Point defects in crystals that contain sulfur: distance to the site's neighbours, maximum atomic spin moment and gap between filled and empty levels

The table lists the distance to the site's neighbours, maximum atomic spin moment and gap between filled and empty levels of 9 point defects in crystals that contain sulfur. All values were calculated with HISS in the unnamed plane-wave code.

| crystal | crystal structure | defect | mean distance to neighbours (Å) | max. spin moment of an atom (μB) | gap between filled and empty levels (eV) |
|---|---|---|---|---|---|
| BeAg2SiS4 | I-4 | Sb-doped, cell of 40 atoms | 2.4727 | 0.14 | 0.96 |
| CuCSN | R3m | 6.25% Cd | 2.3259 | 0.21 | 1.44 |
| NbTl3S4 | I-43m | 8.33% Hg | 2.9440 | 0.37 | 0.98 |
| CdHg2Se2S | Cmc2_1 | As-doped, cell of 36 atoms | 2.6425 | 0.39 | 0.57 |
| Cu2ZnSnS4 | I-4 | Ta-doped, cell of 32 atoms | 2.3484 | 0.59 | 1.23 |
| CuInS2 | I-42d | W-doped, cell of 40 atoms | 2.3319 | 0.63 | 0.94 |
| ZnS | wurtzite | Pt-doped, cell of 36 atoms | 2.3943 | 1.08 | 1.88 |
| In2S3 | R-3c | Fe-doped, cell of 40 atoms | 2.4999 | 4.10 | 2.32 |
| BaLaAlS4 | P2_1/m | Gd-doped, cell of 28 atoms | 2.8362 | 7.02 | 3.05 |

Knowing the maximum atomic spin moment of a crystal here does not help predict its distance to the site's neighbours. The 3 crystals that contain copper have a mean distance to the site's neighbours of 2.3354 Å. The others have a mean of 2.6316 Å. Among these crystals, the distance to the site's neighbours of NbTl3S4 with 8.33% Hg is largest, at 2.9440 Å. The distance to the site's neighbours of CuCSN with 6.25% Cd is smallest, at 2.3259 Å.